Each row is one of 7 films that contain gallium. The columns give the ionisation energy and minimum direct gap. These are calculated values, obtained with PBEsol in VASP.

```
crystal	crystal structure	film	ionisation energy (eV)	minimum direct gap (eV)
GaInSb2(11-20)	R3m	11.2 Å	4.54	0.49
AlGaInSb3(11-20)	P3m1	8.9 Å	4.69	1.06
GaInSbAs(11-20)	R3m	6.5 Å	4.80	0.47
GaCuTe2(110)	I-42d	6.4 Å	4.94	0.54
GaInCu2O4(10-10)	P-3m1	8.2 Å	5.08	0.79
Ga3In2As4P(11-20)	R3m	4.1 Å	5.26	1.75
Al2Ga2In2As3P3(10-10)	–	7 Å, P at the surface	5.32	1.15
```

Among these crystals, the ionisation energy of Al2Ga2In2As3P3(10-10) is highest, at 5.32 eV. The ionisation energy of GaInSb2(11-20) is lowest, at 4.54 eV. Sorting by minimum direct gap roughly sorts by ionisation energy too. Crystals with a larger minimum direct gap mostly have a higher ionisation energy. One exception is AlGaInSb3(11-20). It has a larger minimum direct gap than GaCuTe2(110) (1.06 eV against 0.54 eV), but its ionisation energy is lower (4.69 eV against 4.94 eV).